Density of states near the Fermi level and Fermi velocity across crystals of space group R3m, computed values

This report covers 12 crystals of space group R3m. Their density of states near the Fermi level and Fermi velocity were obtained from LDA calculations carried out with FLEUR MaX-R8.1. We did not relax the structures with the same method. They had been relaxed with PBEsol before these calculations. The mean atomic mass in the table is not a result of the calculations but follows directly from the formula.

```
crystal  DOS within 0.2 eV of the Fermi level (states/eV per atom)  mean Fermi velocity (×10⁵ m/s)  mean atomic mass (u)
CdCoSe2                                                      0.791                            2.71                 82.32
TiCuW2                                                       1.061                            2.94                119.77
CdCoS2                                                       0.696                            3.12                 58.87
CdCoTe2                                                      0.914                            3.18                106.64
TaSiC2                                                       0.390                            3.71                 58.26
ZrHfC                                                        0.498                            3.91                 93.91
HfGeSnC                                                      0.478                            4.11                 95.46
HfWSnC                                                       0.501                            4.83                123.26
SnPbAs2                                                      0.488                            6.01                118.94
Ge3Pb                                                        0.151                            6.39                106.27
SiPbAs2                                                      0.459                            6.52                 96.28
GeSnPbC                                                      0.429                            7.84                102.64
```

Among these crystals, Ge3Pb has the lowest density of states near the Fermi level, 0.151 states/eV per atom, while TiCuW2 has the highest density of states near the Fermi level, 1.061 states/eV per atom. There is a tendency in the table: a higher density of states near the Fermi level mostly comes with a lower Fermi velocity. An example that breaks the trend is SnPbAs2, which has a higher density of states near the Fermi level than TaSiC2 (0.488 states/eV per atom and 0.390 states/eV per atom) but a Fermi velocity that is higher (6.01 ×10⁵ m/s and 3.71 ×10⁵ m/s). We see the same kind of deviation for GeSnPbC relative to Ge3Pb. Its density of states near the Fermi level is higher (0.429 states/eV per atom, compared with 0.151 states/eV per atom for Ge3Pb), and still its Fermi velocity is higher, at 7.84 ×10⁵ m/s as opposed to 6.39 ×10⁵ m/s. Moving one element down its group gives the series CdCoS2 0.696 states/eV per atom, CdCoSe2 0.791 states/eV per atom, CdCoTe2 0.914 states/eV per atom, and the density of states near the Fermi level increases at every step. Of the crystals in the table, 3 contain cadmium. Their mean density of states near the Fermi level is 0.800 states/eV per atom, while the others have a mean of 0.495 states/eV per atom.